# Crystals of three elements, calculated volume per atom and density

For 14 crystals of three elements, the volume per atom and density given below were calculated with AM05, using VASP. The column of mean atomic mass depends only on the formula of each crystal, not on the calculations.

```
crystal	volume per atom (Å³)	density (g/cm³)	mean atomic mass (u)
LaRhGe3 (I4mm)	19.3	7.91	91.94
PtTeSe (P3m1)	22.0	10.12	133.88
SrAuSi3 (I4mm)	18.9	6.47	73.77
SrAlSi (P-6m2)	24.2	3.26	47.56
LaSbTe (P4/nmm)	30.1	7.13	129.42
KNbO3 (cubic perovskite)	12.7	4.71	36.00
La2SbO2 (I4/mmm)	22.3	6.42	86.32
BaTiO3 (P4mm)	12.9	6.00	46.64
BaMoO3 (cubic perovskite)	13.0	7.17	56.26
BPO4 (I-4)	10.9	2.69	17.63
BaZn2As2 (I4/mmm)	22.5	6.16	83.59
BaTiO3 (Amm2)	13.0	5.97	46.64
PbTiO3 (cubic perovskite)	12.1	8.32	60.61
CeRh3B2 (P6/mmm)	12.9	10.08	78.41
```

The volume per atom ranges from 10.9 Å³ for BPO4 to 30.1 Å³ for LaSbTe. Crystals with a larger volume per atom generally have a higher mean atomic mass as well. Contrary to this tendency, the mean atomic mass of SrAlSi (47.56 u) is lower than that of LaRhGe3 (91.94 u), even though the volume per atom of SrAlSi (24.2 Å³) is larger than that of LaRhGe3 (19.3 Å³). Among the crystals, the 3 that contain lanthanum average 23.9 Å³ in volume per atom, against 15.9 Å³ for the remainder.